### Table of formation energy, mean nearest-neighbour distance and density for crystals of space group I4/mmm

This table records the formation energy, mean nearest-neighbour distance and density calculated for 6 crystals of space group I4/mmm. MACE was used with MACE-MPA-0 throughout. The column of mean atomic mass was derived from the formulas alone.

| crystal | formation energy (eV/atom) | mean nearest-neighbour distance (Å) | density (g/cm³) | mean atomic mass (u) |
|---|---|---|---|---|
| Al3Ru2 | -0.700 | 2.555 | 6.8 | 56.62 |
| TlNi2S2 | -0.322 | 2.465 | 7.1 | 77.18 |
| SrLi2Ta2Se7 | -0.921 | 2.612 | 6.0 | 84.68 |
| ZnPb2Te3 | -0.294 | 2.908 | 7.3 | 143.76 |
| Nb3Pt4 | -0.559 | 2.736 | 14.9 | 151.29 |
| Au2Pd | -0.061 | 2.831 | 16.0 | 166.79 |

Crystals with a larger mean nearest-neighbour distance mostly had a higher mean atomic mass as well. One counterexample was Al3Ru2, whose mean nearest-neighbour distance of 2.555 Å was larger than that of TlNi2S2, at 2.465 Å. Its mean atomic mass, 56.62 u, was nevertheless lower than the 77.18 u found for TlNi2S2. No crystal in the table had a mean nearest-neighbour distance above that of ZnPb2Te3, which was 2.908 Å, or below that of TlNi2S2, which was 2.465 Å.